## Calculated work function and surface energy for films with (001) faces that contain silicon

We used Quantum ESPRESSO with PBE to calculate the work function and surface energy of 9 films with (001) faces that contain silicon. The table shows what came out.

```
crystal       crystal structure    film  work function (eV)  surface energy (J/m²)
TiCoSi(001)                Pnma  10.3 Å                 3.8                   2.71
HfPdSi(001)                Pnma  11.4 Å                 3.9                   2.32
NbV2Si6(001)               C222  12.9 Å                 4.2                   2.20
TiPtSi(001)                Pnma   7.4 Å                 4.2                   2.22
W2MoSi6(001)               C222  13.3 Å                 4.3                   1.99
Ni2SiGe(001)             P2_1/m  11.5 Å                 4.4                   1.35
CoSi(001)                 P2_13  11.1 Å                 4.5                   1.93
MoSi(001)                 P2_13   4.9 Å                 4.6                   2.06
Ru2SiGe(001)               P2_1   4.8 Å                 4.6                   1.99
```

When we compare the work function with the surface energy, we see that a larger work function usually comes with a lower surface energy. One case that goes against this is MoSi(001) compared with Ni2SiGe(001). With a work function of 4.6 eV against 4.4 eV, MoSi(001) has the larger work function, but its surface energy of 2.06 J/m² is higher than the 1.35 J/m² of Ni2SiGe(001).